# Crystals that contain tin compared by band gaps

Calculations with EV93 in VASP give the band gaps of the 13 crystals that contain tin collected in the table. Before these calculations, the structures were relaxed with r2SCAN. The mean atomic mass needs no calculation of this kind, since it follows from the formula alone.

\begin{tabular}{lrrr}
\hline
crystal & structure & mean atomic mass (u) & band gap (eV) \\
\hline
CdCu2SnTe4 & Aem2 & 109 & 0.00 \\
CdCu2SnTe4 & P1 & 109 & 0.00 \\
Sn7C & P-43m & 105 & 0.00 \\
Ge2Sn & C2/m & 88 & 0.00 \\
SnC & zinc blende & 65 & 0.95 \\
Zr2Sn2SeS7 & Cm & 60 & 0.63 \\
HfSn3O8 & Cmmm & 55 & 2.42 \\
Cu2ZnSnS4 & I-4 & 55 & 0.54 \\
MgGeSnS3 & P3m1 & 52 & 0.52 \\
ZnSnO3 & R3c & 46 & 1.73 \\
GeSn3O8 & Cmmm & 46 & 1.45 \\
SiSn3O8 & Cmmm & 43 & 1.78 \\
SnC7 & P-43m & 25 & 1.58 \\
\hline
\end{tabular}

The 4 crystals that contain oxygen have a mean band gap of 1.84 eV, the others one of 0.47 eV. Crystals with a higher mean atomic mass mostly have a smaller band gap. The tendency has exceptions. One is SnC, which has a higher mean atomic mass than MgGeSnS3 (65 u against 52 u) but a band gap of 0.95 eV, larger than the 0.52 eV of MgGeSnS3.

It should be borne in mind that such calculations say nothing about whether each of these crystals can be prepared. Some are known only on paper.